Calculations with PBEsol, run in VASP 6.6.1, provide the distance to the site's neighbours, maximum gap near the Fermi level and change in volume per atom of the 12 point defects in crystals that contain beryllium in the table below.

| crystal | crystal structure | defect | mean distance to neighbours (Å) | max. gap near the Fermi level (eV) | change in volume (%) |
|---|---|---|---|---|---|
| BeS2 | Cccm | 25% Lu, +4.5% biaxial strain in the (001) plane | 2.4898 | 0.8 | 8.852 |
| BeTeO4 | I-4 | In-doped, cell of 30 atoms | 2.0549 | 2.3 | 7.739 |
| Zn2BeHg3S6 | Cm | 8.33% I | 2.8457 | 0.4 | 6.994 |
| Be4TeO7 | F-43m | Cl-doped, cell of 48 atoms | 1.9718 | 2.0 | 4.060 |
| ZnBe3O4 | I-42m | Al-doped, +0.5% biaxial strain in the (001) plane, cell of 40 atoms | 1.7784 | 3.9 | 2.785 |
| LiBeAs | P4/nmm | Sn-doped, cell of 24 atoms | 2.4950 | 0.4 | 2.348 |
| Zn4Be2Se3S3 | Cm | Cl-doped, cell of 36 atoms | 2.4563 | 1.8 | 1.012 |
| BeO | P4_2/mnm | 6.25% N | 1.7012 | 5.7 | 0.874 |
| MgZn4BeSe6 | P3m1 | Ag-doped, cell of 36 atoms | 2.5455 | 1.2 | 0.564 |
| BeSiN2 | I-42d | O-doped, cell of 32 atoms | 1.8530 | 3.1 | −0.011 |
| BeCdGe2P4 | I-4 | Ga-doped, cell of 40 atoms | 2.3681 | 0.9 | −0.046 |
| BeSiAs2 | I-42d | Se-doped, cell of 32 atoms | 2.3718 | 0.7 | −0.139 |

The mean maximum gap near the Fermi level is 3.5 eV among the 4 crystals that contain oxygen, compared with 1.2 eV among the others. As a rule, the maximum gap near the Fermi level is smaller where the distance to the site's neighbours is larger. The tendency does not hold for Ag-doped MgZn4BeSe6 and Se-doped BeSiAs2. Although Ag-doped MgZn4BeSe6 has a larger distance to the site's neighbours (2.5455 Å against 2.3718 Å), its maximum gap near the Fermi level is larger than that of Se-doped BeSiAs2 (1.2 eV against 0.7 eV).